### Debye temperature, elastic constant C44 and density for a set of crystals of three elements

The table below lists the Debye temperature, elastic constant C44 and density of 10 crystals of three elements, all calculated with PBEsol in VASP 6.6.1.

| crystal | elastic Debye temperature (K) | C44 (GPa) | density (g/cm³) |
|---|---|---|---|
| NbNO5 (P4/nmm) | 640 | 46.56 | 4.185 |
| MgNi3O4 (Pm-3m) | 631 | 113.50 | 6.212 |
| Ti3AuC (Pm-3m) | 517 | 98.69 | 8.285 |
| MnCo2Ge (Heusler) | 503 | 143.74 | 9.024 |
| CuAsN2 (I-42d) | 495 | 86.09 | 6.220 |
| Ti2PtMo (Heusler) | 405 | 81.18 | 10.727 |
| RuWSi (half-Heusler) | 373 | 107.82 | 10.799 |
| NbCu3S4 (I-42m) | 240 | 18.06 | 4.702 |
| K2BaS2 (P-3m1) | 227 | 16.89 | 2.932 |
| K2CuBr4 (P4/mmm) | 147 | 6.43 | 3.348 |

MnCo2Ge comes out with the highest elastic constant C44 in the table, 143.74 GPa, whilst K2CuBr4 has the lowest elastic constant C44, 6.43 GPa. Crystals whose density is higher mostly turn out to have a higher elastic constant C44 as well. Ti2PtMo and MgNi3O4 are a case where the tendency fails, since Ti2PtMo has the higher density (10.727 g/cm³ compared with 6.212 g/cm³) but an elastic constant C44 that is lower (81.18 GPa compared with 113.50 GPa). Taking the 3 crystals that contain copper on their own gives a mean elastic constant C44 of 36.86 GPa, while the rest of the table averages 86.91 GPa.